Results for crystals of space group R3c: band gap, density and mean nearest-neighbour distance

The band gap, density and mean nearest-neighbour distance in this table rest on calculations with WC in SIESTA 5.4.2 and cover 6 crystals of space group R3c. The formula gives the mean atomic mass directly. It is not an outcome of the calculations.

| crystal | band gap (eV) | mean atomic mass (u) | density (g/cm³) | mean nearest-neighbour distance (Å) |
|---|---|---|---|---|
| RuBiO3 | 0.00 | 71.6 | 9.966 | 2.107 |
| BiFeO3 | 0.92 | 62.6 | 8.570 | 2.025 |
| ScBiO3 | 2.90 | 60.4 | 7.403 | 2.122 |
| GaInO3 | 1.45 | 46.5 | 6.875 | 1.993 |
| LiNbO3 | 3.30 | 29.6 | 4.622 | 1.929 |
| NaNbO3 | 2.37 | 32.8 | 4.529 | 2.014 |

The table places LiNbO3 at the top in band gap with 3.30 eV and RuBiO3 at the bottom with 0.00 eV. Crystals with a higher mean atomic mass tend to have a smaller band gap, though not in every case. One exception involves ScBiO3 and GaInO3. The mean atomic mass of ScBiO3 (60.4 u) exceeds that of GaInO3 (46.5 u), while its band gap (2.90 eV) is larger than that of GaInO3 (1.45 eV). Averaged over the 3 crystals that contain bismuth, the band gap is 1.27 eV. The remaining crystals average 2.37 eV.